All values below come from MACE-MPA-0 calculations in MACE 0.3.16 and give the longitudinal speed of sound and Young's modulus of 11 crystals that contain vanadium.

| crystal | longitudinal speed of sound (km/s) | Young's modulus (GPa) |
|---|---|---|
| HfVN2 (P4/mmm) | 6.11 | 276.99 |
| V3Ge2Sn2C3 (P3m1) | 4.59 | 58.60 |
| VNiSi (half-Heusler) | 6.69 | 163.27 |
| VWO4 (P2_1/c) | 5.83 | 179.15 |
| LuV2BiO8 (I-4) | 5.54 | 139.49 |
| Nb2VCN2 (P-6m2) | 7.61 | 278.33 |
| VWC2 (P-4m2) | 4.96 | 79.63 |
| HfTa2V2C5 (Imm2) | 7.17 | 474.68 |
| Nb5VN6 (P-6) | 7.14 | 226.18 |
| Ti4VCN4 (R3m) | 9.19 | 390.64 |
| V2WMoO8 (P1) | 6.57 | 192.94 |

- Of all entries, V3Ge2Sn2C3 shows the lowest longitudinal speed of sound, 4.59 km/s, and Ti4VCN4 the highest longitudinal speed of sound, 9.19 km/s.
- Crystals with a higher longitudinal speed of sound tend to have a higher Young's modulus as well.
- Not every pair follows the rule. The longitudinal speed of sound of VNiSi is higher than that of HfVN2, 6.69 km/s against 6.11 km/s, yet its Young's modulus, 163.27 GPa, is lower than that of HfVN2, 276.99 GPa.
- The longitudinal speed of sound hardly separates HfTa2V2C5 (7.17 km/s) from Nb5VN6 (7.14 km/s), yet the Young's modulus does: 474.68 GPa for the first, 226.18 GPa for the second.
- The mean longitudinal speed of sound is 7.51 km/s for the 4 crystals that contain nitrogen and 5.91 km/s for all others.